For 11 crystals of space group P-3m1 that contain oxygen, we compute the formation energy, mean nearest-neighbour distance and band gap with PBEsol, using VASP, and collect the results in the table below. We obtain the mean atomic mass from the formula, not from the calculations.

| crystal | formation energy (eV/atom) | mean atomic mass (u) | mean nearest-neighbour distance (Å) | band gap (eV) |
|---|---|---|---|---|
| Ca2SiO4 | -3.04 | 24.61 | 1.801 | 4.170 |
| Mg4CdSnO6 | -2.14 | 35.36 | 2.174 | 0.725 |
| Mn2NiO3 | -1.00 | 36.09 | 2.118 | 0.000 |
| Sr3SO2 | -2.53 | 54.49 | 2.668 | 2.110 |
| BaSr2Sn3O9 | -2.32 | 54.18 | 2.200 | 1.130 |
| Sr3ZrNb2O9 | -3.09 | 45.59 | 2.182 | 0.000 |
| Lu2SO2 | -3.23 | 82.80 | 2.320 | 2.961 |
| ZnSn5O6 | -0.94 | 62.91 | 2.422 | 0.000 |
| LuScO3 | -3.64 | 53.58 | 2.148 | 3.652 |
| Mn2CdSiO6 | -1.53 | 34.64 | 1.884 | 0.000 |
| YbGdAl2O6 | -3.36 | 48.03 | 1.929 | 3.219 |

With a formation energy of -3.04 eV/atom for Ca2SiO4 and -3.09 eV/atom for Sr3ZrNb2O9, the two crystals are almost equal in this respect, yet the band gap is 4.170 eV for Ca2SiO4 and 0.000 eV for Sr3ZrNb2O9. Crystals with a higher formation energy tend to have a smaller band gap. Compared with Sr3ZrNb2O9, BaSr2Sn3O9 goes against the trend. It has a higher formation energy, -2.32 eV/atom instead of -3.09 eV/atom, and still its band gap of 1.130 eV is larger than the 0.000 eV of Sr3ZrNb2O9.

PBEsol usually gives band gaps that are smaller than the measured values. The calculations leave open whether each crystal can be made. Some of them are known only on paper.